Density of states near the Fermi level, change in volume per atom and distance to the site's neighbours of point defects in crystals that contain phosphorus

The table below lists the density of states near the Fermi level, change in volume per atom and distance to the site's neighbours of 8 point defects in crystals that contain phosphorus, all calculated with r2SCAN+rVV10 in the unnamed plane-wave code.

```json
[
  {"crystal": "ThNi2P2", "crystal structure": "P4/nmm", "defect": "12.5% Ba", "DOS within 0.4 eV of the Fermi level (states/eV per atom)": 0.39, "change in volume (%)": 1.149, "mean distance to neighbours (Å)": 3.16},
  {"crystal": "Ti2SbP", "crystal structure": "P6_3/mmc", "defect": "12.5% Cd", "DOS within 0.4 eV of the Fermi level (states/eV per atom)": 0.53, "change in volume (%)": 0.021, "mean distance to neighbours (Å)": 2.90},
  {"crystal": "Sc2BiP", "crystal structure": "P6_3/mmc", "defect": "As-doped, cell of 32 atoms", "DOS within 0.4 eV of the Fermi level (states/eV per atom)": 0.38, "change in volume (%)": -1.351, "mean distance to neighbours (Å)": 2.82},
  {"crystal": "Ti5Ni4P4", "crystal structure": "I4/m", "defect": "Pt-doped, cell of 26 atoms", "DOS within 0.4 eV of the Fermi level (states/eV per atom)": 0.63, "change in volume (%)": 2.005, "mean distance to neighbours (Å)": 2.62},
  {"crystal": "Cr2WP3", "crystal structure": "P-6m2", "defect": "Nb-doped, cell of 24 atoms", "DOS within 0.4 eV of the Fermi level (states/eV per atom)": 0.50, "change in volume (%)": 2.645, "mean distance to neighbours (Å)": 2.43},
  {"crystal": "TaNb3PN3", "crystal structure": "Pm", "defect": "O-doped, cell of 32 atoms", "DOS within 0.4 eV of the Fermi level (states/eV per atom)": 0.13, "change in volume (%)": 0.194, "mean distance to neighbours (Å)": 2.35},
  {"crystal": "AlBP2", "crystal structure": "C2/m", "defect": "Ge-doped, cell of 48 atoms", "DOS within 0.4 eV of the Fermi level (states/eV per atom)": 0.07, "change in volume (%)": 0.339, "mean distance to neighbours (Å)": 2.25},
  {"crystal": "Al2Ga4PN5", "crystal structure": "P3m1", "defect": "Zn-doped, cell of 48 atoms", "DOS within 0.4 eV of the Fermi level (states/eV per atom)": 0.04, "change in volume (%)": 0.122, "mean distance to neighbours (Å)": 2.04}
]
```

As a rough rule in this table, the distance to the site's neighbours is larger for crystals whose density of states near the Fermi level is higher, although not every pair follows it. One pair that goes against the trend is Pt-doped Ti5Ni4P4 and ThNi2P2 with 12.5% Ba. The density of states near the Fermi level is 0.63 states/eV per atom for Pt-doped Ti5Ni4P4 and 0.39 states/eV per atom for ThNi2P2 with 12.5% Ba, while the distance to the site's neighbours is 2.62 Å and 3.16 Å, so the distance to the site's neighbours of Pt-doped Ti5Ni4P4 is smaller despite its higher density of states near the Fermi level. ThNi2P2 with 12.5% Ba has the largest distance to the site's neighbours in the table at 3.16 Å, while Zn-doped Al2Ga4PN5 has the smallest at 2.04 Å.